We calculated the minimum direct gap and formation energy of 8 crystals of four elements. The method was r2SCAN, and the runs were done in the unnamed plane-wave code.

```
crystal,structure,minimum direct gap (eV),formation energy (eV/atom)
ZnAlSbSe,R3m,0.6,-0.53
ZnHg2TeS2,Imm2,0.2,-0.40
InAgSnO4,Pmc2_1,0.5,-1.43
La2YScO6,P2_1/c,4.8,-3.79
CdAg2SnSe4,I-42m,0.2,-0.41
GaIn5SbP5,Pmm2,0.5,-0.33
Ba2TiPbO6,Amm2,1.6,-2.65
ZnAg2SnS4,I-42m,0.7,-0.50
```

- In the table, GaIn5SbP5 has the highest formation energy. That value is -0.33 eV/atom. At the other end sits La2YScO6, with -3.79 eV/atom.
- The formation energy and the minimum direct gap tend to go opposite ways. A higher formation energy usually comes with a smaller minimum direct gap. There can be exceptions.
- Not every pair follows this. For GaIn5SbP5, the formation energy is -0.33 eV/atom, above the -0.41 eV/atom of CdAg2SnSe4. But the minimum direct gap of GaIn5SbP5 is 0.5 eV, which is larger than the 0.2 eV of CdAg2SnSe4.
- Group the crystals. The 3 that contain oxygen have a mean formation energy of -2.62 eV/atom. The remaining ones have a mean of -0.43 eV/atom.

A word of caution. Some of these crystals exist only on paper. Calculations of this kind cannot tell whether they can be made.